Values of density, band gap and mean nearest-neighbour distance in crystals that contain iodine

Calculations with PBEsol in GPAW supplied the density, band gap and mean nearest-neighbour distance of the 10 crystals that contain iodine shown in the table. The mean atomic mass is determined by the formula and is independent of the calculations.

\begin{tabular}{lrrrrr}
\hline
crystal & structure & mean atomic mass (u) & density (g/cm³) & band gap (eV) & mean nearest-neighbour distance (Å) \\
\hline
LiAg3I4 & P-43m & 104.77 & 5.21 & 1.798 & 2.7727 \\
Ba2Hf2P3I3 & P-6m2 & 110.53 & 6.00 & 0.000 & 2.8821 \\
Ba2IBrF2 & P4mm & 86.58 & 5.38 & 4.186 & 2.9205 \\
NaCuI2 & R-3m & 85.08 & 5.24 & 1.411 & 2.9300 \\
In2ICl & C2/m & 98.00 & 5.22 & 0.911 & 3.0046 \\
Cs2GeI6 & Fm-3m & 122.21 & 5.03 & 0.000 & 3.0437 \\
Na3I2Br & P-3m1 & 67.11 & 3.65 & 3.343 & 3.1015 \\
CsSnIBrCl & P4/mmm & 98.77 & 4.11 & 0.000 & 3.1045 \\
CsNaICl & P4/mmm & 79.56 & 3.10 & 3.398 & 3.2407 \\
RbI3 & I4/mmm & 116.54 & 4.74 & 0.000 & 3.3538 \\
\hline
\end{tabular}

As the density increases, the mean nearest-neighbour distance tends to decrease. Take Ba2IBrF2 and LiAg3I4. The density of Ba2IBrF2 is higher, 5.38 g/cm³ against 5.21 g/cm³, but its mean nearest-neighbour distance, 2.9205 Å, is larger than that of LiAg3I4, 2.7727 Å. RbI3 shows the largest mean nearest-neighbour distance in the table (3.3538 Å), while LiAg3I4 shows the smallest mean nearest-neighbour distance (2.7727 Å).